### Calculated mean nearest-neighbour distance, band gap and effective electron mass for crystals that contain chlorine

We use GPAW to calculate, with r2SCAN, the mean nearest-neighbour distance, band gap and effective electron mass of 11 crystals that contain chlorine. The table collects the results.

```
crystal            mean nearest-neighbour distance (Å)  band gap (eV)  electron mass (mₑ)
TlCl (rock salt)                                 3.208          2.633                 0.4
InCl (rock salt)                                 3.180          1.535                 0.3
K2NaAsCl6 (Fm-3m)                                2.729          3.376                 0.6
Rb2SnCl6 (Fm-3m)                                 2.699          3.054                 0.5
SnPbCl2F2 (P4mm)                                 2.670          2.889                 0.4
YBi3Cl12 (Im-3m)                                 2.664          2.472                 0.3
InCl3 (R-3c)                                     2.540          2.639                 0.5
MgCl2 (rutile)                                   2.489          5.570                 0.4
MgHCl (P6_3/mmc)                                 2.025          3.754                 0.4
CsClO3 (R3m)                                     1.847          5.712                 1.4
SnBN2Cl (I-4m2)                                  1.783          1.422                 0.3
```

Of all entries, CsClO3 shows the largest band gap (5.712 eV), while SnBN2Cl shows the smallest band gap (1.422 eV). On the whole, the crystals with the larger band gap also have the larger effective electron mass.

Compare MgCl2 and Rb2SnCl6. The band gap of MgCl2 is larger, 5.570 eV against 3.054 eV, but its effective electron mass is smaller: 0.4 mₑ against 0.5 mₑ. Another exception appears when we compare MgHCl with InCl3. Although MgHCl shows the larger band gap (3.754 eV against 2.639 eV for InCl3), its effective electron mass is smaller, with 0.4 mₑ against 0.5 mₑ.